### Computed work function and density of states near the Fermi level for films that contain silicon

Using VASP 6.6.1 at the PBE level, I obtained the work function and density of states near the Fermi level of 13 films that contain silicon, as listed below. The geometries come from a prior relaxation with PBEsol.

```
crystal           crystal structure                     film  work function (eV)  DOS within 0.2 eV of the Fermi level (states/eV per atom)
Zr3Hf4NbSi8(001)                  –  12 Å, Nb at the surface                3.52                                                        0.5
ZrTiSi2Ge2(100)                  C2                    6.6 Å                4.06                                                        0.6
ScNbSiGe(010)                Pmc2_1                   15.5 Å                4.07                                                        0.6
MoSiGe(110)                    I4mm                   11.5 Å                4.16                                                        0.5
TiPdSi2(010)                 P2_1/m                    5.3 Å                4.47                                                        0.6
TiCoSi(010)                    Pnma                    7.3 Å                4.49                                                        0.9
W3Si5Ge(100)                   Fmm2                    4.6 Å                4.55                                                        0.7
PdSi(001)                      Pnma                   12.2 Å                4.57                                                        0.4
NiPdSiGe(010)                P2_1/m                    3.4 Å                4.57                                                        0.5
TiTaSi4(010)                   Amm2                    7.1 Å                4.64                                                        0.5
Si3C(11-20)                       –   8 Å, Si at the surface                4.65                                                        0.3
Si4GeC(11-20)                  P3m1                    5.5 Å                4.84                                                        0.3
NiRuSi4(100)                   C2/m                   12.4 Å                4.97                                                        0.3
```

In most cases, the crystal with the larger work function has the lower density of states near the Fermi level. I note an exception in W3Si5Ge(100) and Zr3Hf4NbSi8(001): W3Si5Ge(100) has the larger work function (4.55 eV, against 3.52 eV for Zr3Hf4NbSi8(001)), while its density of states near the Fermi level of 0.7 states/eV per atom is higher than the 0.5 states/eV per atom of Zr3Hf4NbSi8(001). In this table NiRuSi4(100) has the largest work function, 4.97 eV, and Zr3Hf4NbSi8(001) the smallest, 3.52 eV. The work function is nearly the same for W3Si5Ge(100) and PdSi(001) (4.55 eV and 4.57 eV), yet their densities of states near the Fermi level differ clearly: 0.7 states/eV per atom and 0.4 states/eV per atom.